# Substitution energy and gap between filled and empty levels computed for bromine-doped crystals that contain chlorine

For 9 bromine-doped crystals that contain chlorine, the substitution energy and gap between filled and empty levels given below were obtained from r2SCAN calculations performed with VASP.

```
crystal    crystal structure                             defect  substitution energy (eV)  gap between filled and empty levels (eV)
CuCl             zinc blende         Br-doped, cell of 32 atoms                     0.249                                     0.957
Cu3TeS3Cl                R3m         Br-doped, cell of 32 atoms                     0.407                                     1.048
Na3ClO                 Pm-3m         Br-doped, cell of 40 atoms                     0.226                                     2.688
TlCl                    Cmcm         Br-doped, cell of 24 atoms                     0.216                                     2.780
CdHClO                P6_3mc         Br-doped, cell of 32 atoms                     0.393                                     2.818
CdCl2                      –  Br-doped, sheet, cell of 36 atoms                     0.257                                     4.554
CaCl2                   Pnnm         Br-doped, cell of 24 atoms                     0.474                                     5.750
SrCl2               fluorite         Br-doped, cell of 24 atoms                     0.535                                     5.801
NaCl               rock salt         Br-doped, cell of 32 atoms                     0.436                                     5.879
```

The substitution energy tends to be higher where the gap between filled and empty levels is larger, although the trend is not strict. One departure from the trend involves Br-doped TlCl and Br-doped CuCl: Br-doped TlCl has the larger gap between filled and empty levels of the two (2.780 eV versus 0.957 eV) but the lower substitution energy (0.216 eV versus 0.249 eV). The trend is also broken by Br-doped CdCl2 relative to Br-doped Cu3TeS3Cl: despite a larger gap between filled and empty levels (4.554 eV versus 1.048 eV), Br-doped CdCl2 shows a substitution energy of 0.257 eV, which is lower than the 0.407 eV of Br-doped Cu3TeS3Cl. The defects considered are in the neutral charge state. Their energies are given for atoms exchanged with the pure elements.